# Films that contain selenium: work function and density of states near the Fermi level

CP2K calculations with PBE give the work function and density of states near the Fermi level listed here for 9 films that contain selenium. All geometries come from an earlier relaxation with PBEsol.

| crystal | crystal structure | film | work function (eV) | DOS within 0.2 eV of the Fermi level (states/eV per atom) |
|---|---|---|---|---|
| Pd4Se(001) | P-42_1c | 5.6 Å | 4.75 | 0.83 |
| YSe(001) | rock salt | 14.2 Å | 2.88 | 0.44 |
| PtTeSe(11-20) | P3m1 | 11.8 Å | 4.94 | 0.40 |
| LiNiSeS(11-20) | P3m1 | 6.9 Å | 4.95 | 0.52 |
| MnSe(10-10) | NiAs type | 9.8 Å | 4.78 | 0.57 |
| Pt2TeSe2S(010) | Cm | 7.6 Å | 5.01 | 0.56 |
| Ta4GaSe8(001) | F-43m | 5.2 Å | 4.66 | 0.65 |
| PdSe2(010) | Pa-3 | 6.3 Å | 4.99 | 0.27 |
| TaInSe2(11-20) | P-6m2 | 5.1 Å | 4.25 | 0.51 |

No clear trend links the density of states near the Fermi level to the work function in these crystals. The work function is largest for Pt2TeSe2S(010), at 5.01 eV, and smallest for YSe(001), at 2.88 eV.